The table below lists band gap, formation energy and volume per atom for 9 crystals that contain silicon, all calculated with PBE+D3 in SIESTA.

| crystal | structure | band gap (eV) | formation energy (eV/atom) | volume per atom (Å³) |
|---|---|---|---|---|
| SiO2 | P3_221 | 5.847 | −2.776 | 12.286 |
| Mg3Si2SnN6 | P31m | 0.383 | −0.880 | 11.979 |
| Si2SnS6 | C2 | 1.226 | −0.654 | 23.616 |
| Na2ZnSiO4 | C222_1 | 3.288 | −2.216 | 12.740 |
| Cu2HgSiSe4 | I-4 | 0.191 | −0.240 | 23.086 |
| Na4SiGeO6 | Cm | 3.275 | −2.167 | 13.538 |
| SiO2 | P3_121 | 5.846 | −2.674 | 12.288 |
| Mg3SiSn2N6 | P31m | 0.000 | −0.666 | 13.218 |
| Mg2SiSnP4 | I-4 | 1.631 | −0.410 | 23.124 |

For SiO2 (P3_221) the formation energy is −2.776 eV/atom, the lowest in the set, whereas Cu2HgSiSe4 reaches −0.240 eV/atom, the highest. Crystals with a larger band gap mostly have a lower formation energy, though not in every case. Not every crystal follows the trend. For Mg2SiSnP4 the band gap is 1.631 eV, larger than the 0.383 eV of Mg3Si2SnN6, and still its formation energy (−0.410 eV/atom) is higher than that of Mg3Si2SnN6 (−0.880 eV/atom). For the 4 entries that contain oxygen, the mean formation energy comes to −2.458 eV/atom. The remaining crystals average −0.570 eV/atom.